Here are the Fermi velocity and density of states near the Fermi level of 9 crystals of three elements, as obtained from PBEsol+SOC calculations with FLEUR. All geometries come from an earlier relaxation with PBEsol.

```json
[
  {"crystal": "LiInAg2 (Heusler)", "mean Fermi velocity (×10⁵ m/s)": 12.6, "DOS within 0.2 eV of the Fermi level (states/eV per atom)": 0.3},
  {"crystal": "InAg2Au (P-3m1)", "mean Fermi velocity (×10⁵ m/s)": 10.1, "DOS within 0.2 eV of the Fermi level (states/eV per atom)": 0.3},
  {"crystal": "Ag2AuSb (P-3m1)", "mean Fermi velocity (×10⁵ m/s)": 9.7, "DOS within 0.2 eV of the Fermi level (states/eV per atom)": 0.3},
  {"crystal": "InAgO (P4/mmm)", "mean Fermi velocity (×10⁵ m/s)": 6.2, "DOS within 0.2 eV of the Fermi level (states/eV per atom)": 0.2},
  {"crystal": "Zr2NiPt (P4/mmm)", "mean Fermi velocity (×10⁵ m/s)": 3.9, "DOS within 0.2 eV of the Fermi level (states/eV per atom)": 1.1},
  {"crystal": "Zr2CuPt (P4/mmm)", "mean Fermi velocity (×10⁵ m/s)": 3.6, "DOS within 0.2 eV of the Fermi level (states/eV per atom)": 0.9},
  {"crystal": "TaNbC2 (P-6m2)", "mean Fermi velocity (×10⁵ m/s)": 3.5, "DOS within 0.2 eV of the Fermi level (states/eV per atom)": 0.8},
  {"crystal": "VWC2 (P-3m1)", "mean Fermi velocity (×10⁵ m/s)": 3.3, "DOS within 0.2 eV of the Fermi level (states/eV per atom)": 0.6},
  {"crystal": "TaNbP2 (P-6m2)", "mean Fermi velocity (×10⁵ m/s)": 3.2, "DOS within 0.2 eV of the Fermi level (states/eV per atom)": 0.2}
]
```

Of these crystals, 4 contain silver. Their mean density of states near the Fermi level is 0.3 states/eV per atom, while the others have a mean of 0.7 states/eV per atom. The density of states near the Fermi level does not follow the Fermi velocity in any clear way across these crystals.